Effective electron mass and density for a set of crystals that contain gallium

For 15 crystals that contain gallium I computed the effective electron mass and density with PBEsol+D3 in GPAW 26.7.0, and the results are collected in the table below.

<table>
<tr><th>crystal</th><th>electron mass (mₑ)</th><th>density (g/cm³)</th></tr>
<tr><td>LiGaS2 (R3m)</td><td>0.35</td><td>3.37</td></tr>
<tr><td>Ga3InSe4 (P3m1)</td><td>0.09</td><td>5.40</td></tr>
<tr><td>GaInSe2 (P-3m1)</td><td>0.08</td><td>5.50</td></tr>
<tr><td>AlGa2As3 (Cc)</td><td>0.09</td><td>4.78</td></tr>
<tr><td>GaBP2 (Cm)</td><td>0.31</td><td>3.85</td></tr>
<tr><td>Ga3AlAs4 (P3m1)</td><td>0.06</td><td>4.91</td></tr>
<tr><td>Ga2BP3 (Cmc2_1)</td><td>0.30</td><td>4.00</td></tr>
<tr><td>AlGa3P4 (P3m1)</td><td>0.29</td><td>3.68</td></tr>
<tr><td>GaInS2 (P-3m1)</td><td>0.16</td><td>4.49</td></tr>
<tr><td>Ga2AsP (P3m1)</td><td>0.15</td><td>4.75</td></tr>
<tr><td>GaIn3H12 (R-3m)</td><td>0.27</td><td>2.89</td></tr>
<tr><td>GaB3N4 (P-43m)</td><td>0.53</td><td>4.56</td></tr>
<tr><td>GaInS2 (R3m)</td><td>0.15</td><td>4.54</td></tr>
<tr><td>Ga3AsP2 (P3m1)</td><td>0.09</td><td>4.55</td></tr>
<tr><td>Al2Ga4As3P3 (P1)</td><td>0.19</td><td>4.20</td></tr>
</table>

Looking at the effective electron mass, the extremes are GaB3N4 at 0.53 mₑ and Ga3AlAs4 at 0.06 mₑ. The effective electron mass and the density broadly run against each other here: where the first is larger, the second is usually lower. This does not hold for GaB3N4 and GaIn3H12: the effective electron mass of GaB3N4 is larger (0.53 mₑ compared with 0.27 mₑ), but its density is higher, 4.56 g/cm³ against 2.89 g/cm³.